Below you'll find minimum direct gap and electron affinity of 10 films that contain silicon, as calculated with SCAN in VASP 6.6.1. Before these runs, all structures were relaxed with r2SCAN.

```
crystal         crystal structure              film  minimum direct gap (eV)  electron affinity (eV)
SiGeO4(001)                P2_1/c             9.4 Å                    3.281                     4.2
SiC(110)              zinc blende   7.7 Å, H-capped                    2.570                     2.9
TiSiO4(010)                Pmc2_1            15.3 Å                    3.473                     3.3
Si4GeSn(11-20)               P3m1   8.1 Å, H-capped                    1.422                     3.4
Al2SiGeO7(010)                 Cm            11.8 Å                    3.665                     3.8
SiGe(010)                    Ama2  11.1 Å, H-capped                    1.304                     3.6
SiO2(110)                  C222_1             4.4 Å                    6.338                     2.4
Ge2SiN4(010)               P2_1/m             7.6 Å                    1.202                     4.9
Si2N2O(110)                Cmc2_1            18.9 Å                    4.448                     2.7
Si3Sn(100)                   P2/m  11.4 Å, H-capped                    0.840                     3.9
```

- Mostly, the crystals with a larger electron affinity show a smaller minimum direct gap.
- Compare SiGeO4(001) with SiGe(010): SiGeO4(001) has the larger electron affinity, 4.2 eV against 3.6 eV, while its minimum direct gap of 3.281 eV is larger than the 1.304 eV of SiGe(010).
- Al2SiGeO7(010) and SiC(110) break the pattern as well. The electron affinity of Al2SiGeO7(010) is larger, at 3.8 eV compared with 2.9 eV, but its minimum direct gap (3.665 eV) is larger than that of SiC(110) (2.570 eV).
- The 5 crystals that contain germanium have a mean electron affinity of 4.0 eV, the others one of 3.0 eV.
- For SiO2(110) the electron affinity is 2.4 eV, the smallest in the set, whereas Ge2SiN4(010) reaches 4.9 eV, the largest.